Here are the density, Debye temperature and minimum optical phonon frequency of 11 crystals of space group Pmma. None of these values is taken from experiment: each comes from my own PET-OMAD-S calculation in UPET.

| crystal | density (g/cm³) | elastic Debye temperature (K) | min. optical phonon at Γ (cm⁻¹) |
|---|---|---|---|
| PtMo | 16.3 | 398.7 | 96 |
| IrW | 21.2 | 378.1 | 84 |
| IrMo | 16.5 | 423.3 | 113 |
| PtRe | 21.7 | 347.5 | 83 |
| NbPt | 15.0 | 340.9 | 93 |
| ZrTaN2 | 11.3 | 553.3 | 112 |
| SiGe | 3.9 | 404.0 | 93 |
| VPt | 14.8 | 394.2 | 96 |
| PtW | 20.9 | 357.1 | 79 |
| TaMoN2 | 12.5 | 560.7 | 142 |
| TaPt | 19.6 | 312.2 | 72 |

Crystals with a higher Debye temperature mostly have a higher minimum optical phonon frequency as well. I note an exception in SiGe and VPt: SiGe has the higher Debye temperature (404.0 K, against 394.2 K for VPt), while its minimum optical phonon frequency of 93 cm⁻¹ is lower than the 96 cm⁻¹ of VPt. The same happens for PtW and NbPt. Of the two, PtW has the higher Debye temperature (357.1 K, compared with 340.9 K for NbPt), and still its minimum optical phonon frequency, 79 cm⁻¹, is lower than the 93 cm⁻¹ I get for NbPt.